Computed values of maximum gap near the Fermi level, distance to the site's neighbours and change in volume per atom in phosphorus-doped crystals

This table covers 17 phosphorus-doped crystals. For each crystal it gives maximum gap near the Fermi level, distance to the site's neighbours and change in volume per atom. The values come from rVV10 calculations run in the unnamed code.

| crystal | crystal structure | defect | max. gap near the Fermi level (eV) | mean distance to neighbours (Å) | change in volume (%) |
|---|---|---|---|---|---|
| WMo3Te6Se2 | Imm2 | P-doped, cell of 24 atoms | 0.221 | 2.43 | -0.71 |
| Sb2TeSe2 | R3m | P-doped, cell of 35 atoms | 0.248 | 2.93 | -1.12 |
| HgO | Pnma | P-doped, cell of 32 atoms | 0.301 | 2.38 | 2.81 |
| BiSbTeSe2 | R3m | P-doped, cell of 35 atoms | 0.334 | 3.07 | -1.18 |
| As2Te3 | P-1 | P-doped, cell of 50 atoms | 0.349 | 2.63 | -0.25 |
| Al3Ga5Se4S4 | P3m1 | P-doped, cell of 48 atoms | 0.353 | 2.34 | -0.14 |
| Hf2PtS6 | P-3m1 | P-doped, cell of 36 atoms | 0.424 | 2.57 | -1.19 |
| WMoSe2S2 | Pm | P-doped, cell of 24 atoms | 0.482 | 2.44 | -0.34 |
| W2Se3S | P3m1 | P-doped, cell of 24 atoms | 0.521 | 2.45 | -0.28 |
| Bi2S2O | Cmme | P-doped, cell of 30 atoms | 0.544 | 2.87 | -0.15 |
| GeBi2Te4 | R-3m | P-doped, cell of 28 atoms | 0.558 | 2.78 | -2.30 |
| W4Se7S | Pm | P-doped, cell of 24 atoms | 0.567 | 2.43 | -0.85 |
| WSe2 | P6_3/mmc | P-doped, cell of 24 atoms | 0.640 | 2.43 | -0.99 |
| WMoS4 | Cm | P-doped, cell of 36 atoms | 0.697 | 2.46 | -0.57 |
| W2SeS3 | P3m1 | P-doped, cell of 24 atoms | 0.713 | 2.45 | -0.41 |
| SnS | Pnma | P-doped, +2.4% biaxial strain in the (100) plane, cell of 32 atoms | 0.861 | 2.72 | -0.90 |
| GeS | Pnma | P-doped, cell of 32 atoms | 1.128 | 2.46 | -0.68 |

No clear tendency links the maximum gap near the Fermi level to the change in volume per atom in these data.